We calculated lattice parameter a and band gap for 14 crystals of space group Fm-3m that contain bromine with r2SCAN in VASP, and the results are collected in the table below. The average atomic mass needs no calculation of this kind, since the formula fixes it.

| crystal | a (Å) | band gap (eV) | mean atomic mass (u) |
|---|---|---|---|
| Tl3SbBr6 | 11.6680 | 1.09 | 121 |
| K2YAgBr6 | 11.1531 | 3.75 | 75 |
| Cs2AgAsBr6 | 10.9634 | 0.98 | 93 |
| K2InAgBr6 | 10.9413 | 0.69 | 78 |
| Rb2TeBr6 | 10.8628 | 2.14 | 86 |
| TiSnBr6 | 10.8589 | 1.50 | 81 |
| Na2CuPbBr6 | 10.8553 | 0.00 | 80 |
| Cs2WBr6 | 10.7676 | 0.00 | 103 |
| K2SnBr6 | 10.6354 | 1.61 | 75 |
| Na2TeBr6 | 10.6296 | 2.01 | 73 |
| Tl2SnBr6 | 10.5499 | 1.53 | 112 |
| Rb2PdBr6 | 10.4734 | 0.69 | 84 |
| K2ReBr6 | 10.4515 | 1.60 | 83 |
| Tl2SeBr6 | 10.4341 | 1.86 | 107 |

We could not find any clear link between lattice parameter a and band gap in these results. Tl3SbBr6 comes out on top for lattice parameter a with 11.6680 Å, while Tl2SeBr6 sits at the bottom with 10.4341 Å. Close lattice parameter a values do not guarantee close band gap values. Rb2TeBr6 and Na2CuPbBr6 sit at 10.8628 Å and 10.8553 Å for lattice parameter a, but at 2.14 eV and 0.00 eV for band gap.

Keep in mind that these calculations cannot show whether all of these crystals can be made. Some of them exist only on paper.